Calculated density, formation energy and minimum optical phonon frequency for crystals that contain arsenic

Each row of the table is one of 9 crystals that contain arsenic. The columns hold density, formation energy and minimum optical phonon frequency, and these were computed in CP2K with PBE.

```
crystal,density (g/cm³),formation energy (eV/atom),min. optical phonon at Γ (cm⁻¹)
Sr2AsH (P4/mmm),3.850,-0.859,-26.5
AlGa2SbAs2 (I-4m2),4.684,-0.312,-82.8
GaInAs2 (P-4m2),5.172,-0.264,56.4
Ga4Sb3As (Amm2),5.201,-0.201,-63.8
GaIn2As3 (P3m1),5.201,-0.267,36.9
AlInBiAs (Pmm2),5.617,-0.105,46.5
InSbAsN (P3m1),5.677,0.359,66.2
Nb3V3As2 (R32),7.875,-0.354,133.2
RuAs2 (Pnnm),8.017,-0.353,124.6
```

For most crystals here, the minimum optical phonon frequency and the density change in the same direction. A higher minimum optical phonon frequency usually comes with a higher density. Not every pair fits. Compare GaInAs2 (minimum optical phonon frequency 56.4 cm⁻¹, density 5.172 g/cm³) with Ga4Sb3As (minimum optical phonon frequency -63.8 cm⁻¹, density 5.201 g/cm³). The minimum optical phonon frequency is higher for GaInAs2, and yet the density is lower. For the minimum optical phonon frequency, the two ends of the range are Nb3V3As2 and AlGa2SbAs2. Nb3V3As2 sits at the top with 133.2 cm⁻¹, and AlGa2SbAs2 sits at the bottom with -82.8 cm⁻¹. In this table, a negative phonon frequency stands for an imaginary one. An imaginary frequency means the structure is not stable in this form. We should keep one limit in mind. These calculations cannot tell us whether every crystal here can actually be made, and some exist only on paper.